Here we look at 9 crystals of space group F-43m. Their band gap, lattice parameter a and phonon-limited hole mobility at 300 K, as listed below, are results of calculations with r2SCAN, performed in VASP. The mobility also draws on other calculations: HSE06 bands from VASP, and GGA electron–phonon couplings from Quantum ESPRESSO.

<table>
<tr><th>crystal</th><th>band gap (eV)</th><th>a (Å)</th><th>hole mobility at 300 K (cm²/(V s))</th></tr>
<tr><td>HfAl2Ru</td><td>0.258</td><td>6.294</td><td>186.18</td></tr>
<tr><td>ZrAl2Ru</td><td>0.450</td><td>6.333</td><td>169.23</td></tr>
<tr><td>TiAl2Ru</td><td>0.620</td><td>6.118</td><td>135.72</td></tr>
<tr><td>MgZrTlIr</td><td>0.791</td><td>6.640</td><td>137.76</td></tr>
<tr><td>MgZrInIr</td><td>0.880</td><td>6.597</td><td>92.93</td></tr>
<tr><td>LiHfAlPd</td><td>0.922</td><td>6.286</td><td>141.82</td></tr>
<tr><td>LiTiAlPd</td><td>0.926</td><td>6.125</td><td>55.35</td></tr>
<tr><td>LiZrAlPd</td><td>0.953</td><td>6.337</td><td>77.45</td></tr>
<tr><td>MgZrAlIr</td><td>1.154</td><td>6.420</td><td>76.27</td></tr>
</table>

Broadly speaking, the phonon-limited hole mobility at 300 K decreases as the band gap increases in this set, so that a larger band gap generally means a lower phonon-limited hole mobility at 300 K. Not every crystal fits this picture. For LiHfAlPd the band gap is 0.922 eV, which is larger than the 0.620 eV of TiAl2Ru, but for TiAl2Ru the phonon-limited hole mobility at 300 K is 135.72 cm²/(V s), and that of LiHfAlPd, 141.82 cm²/(V s), is higher. Averaged over the 3 crystals that contain ruthenium, the phonon-limited hole mobility at 300 K comes to 163.71 cm²/(V s), compared with 96.93 cm²/(V s) for the others.